Point defects in crystals that contain gallium: calculated maximum atomic spin moment, substitution energy and maximum gap near the Fermi level

Here we look at 8 point defects in crystals that contain gallium. Their maximum atomic spin moment, substitution energy and maximum gap near the Fermi level, given in the table, come from calculations with r2SCAN carried out in VASP 6.6.1.

| crystal | crystal structure | defect | max. spin moment of an atom (μB) | substitution energy (eV) | max. gap near the Fermi level (eV) |
|---|---|---|---|---|---|
| ScZnGaO4 | R3m | N-doped, cell of 28 atoms | 0.514 | 5.7 | 2.2 |
| GaP | zinc blende | W-doped, cell of 32 atoms | 0.648 | 3.1 | 0.6 |
| Ga4CdO7 | C2/c | Ni-doped, cell of 24 atoms | 1.969 | 3.5 | 1.4 |
| Ga2HgSe4 | I-4 | Sb-doped, cell of 35 atoms | 0.296 | 1.8 | 0.6 |
| AlGa2InO6 | R3 | Hg-doped, cell of 40 atoms | 0.173 | 9.8 | 2.1 |
| ScAlGa4N6 | Cm | C-doped, cell of 36 atoms | 0.384 | 4.3 | 1.3 |
| Ga2Ag2Te3S | C2 | As-doped, cell of 32 atoms | 0.236 | 1.0 | 0.6 |
| Ga2Te5 | I4/m | Pb-doped, cell of 56 atoms | 0.115 | 1.0 | 0.5 |

Of all the crystals in the table, N-doped ScZnGaO4 has the largest maximum gap near the Fermi level, 2.2 eV, and Pb-doped Ga2Te5 the smallest, 0.5 eV. The substitution energy and the maximum gap near the Fermi level tend to rise together: where the substitution energy is higher, the maximum gap near the Fermi level is usually larger too. Hg-doped AlGa2InO6 and N-doped ScZnGaO4 go against this tendency. Hg-doped AlGa2InO6 has the higher substitution energy (9.8 eV against 5.7 eV), yet its maximum gap near the Fermi level is smaller: 2.1 eV against 2.2 eV. Taking the 3 crystals that contain oxygen as one group, we find a mean maximum gap near the Fermi level of 1.9 eV, and for all other crystals 0.7 eV. In what follows the defects are neutral, and the energies assume that atoms are exchanged with the pure elements.